# Band gap and formation energy for crystals that contain indium

8 crystals that contain indium, band gap and formation energy. All values calculated with optPBE-vdW in VASP 6.6.1.

| crystal | structure | band gap (eV) | formation energy (eV/atom) |
|---|---|---|---|
| InCu2Au | P4/mmm | 0.0 | -0.0259 |
| In3SbAsP | Cm | 0.0 | -0.1629 |
| ScInGe2Te5 | P3m1 | 0.0 | -0.4383 |
| In4Cu4Se5S3 | Imm2 | 0.0 | -0.4851 |
| GaInTeS2 | Cc | 1.6 | -0.5977 |
| ScIn2Cu3O6 | C2/m | 1.0 | -1.7114 |
| LaInAu2O4 | C2/m | 1.3 | -1.7181 |
| Sc2InCu3O6 | C2/m | 1.7 | -2.1416 |

The table shows a tendency toward a smaller band gap in crystals with a higher formation energy. One exception: GaInTeS2, with formation energy -0.5977 eV/atom, has a band gap of 1.6 eV, while ScIn2Cu3O6, with formation energy -1.7114 eV/atom, has 1.0 eV. So GaInTeS2 has the higher formation energy but its band gap is larger. InCu2Au has the highest formation energy in the table (-0.0259 eV/atom), Sc2InCu3O6 the lowest (-2.1416 eV/atom). The 3 crystals that contain oxygen have a mean formation energy of -1.8570 eV/atom, the others one of -0.3420 eV/atom.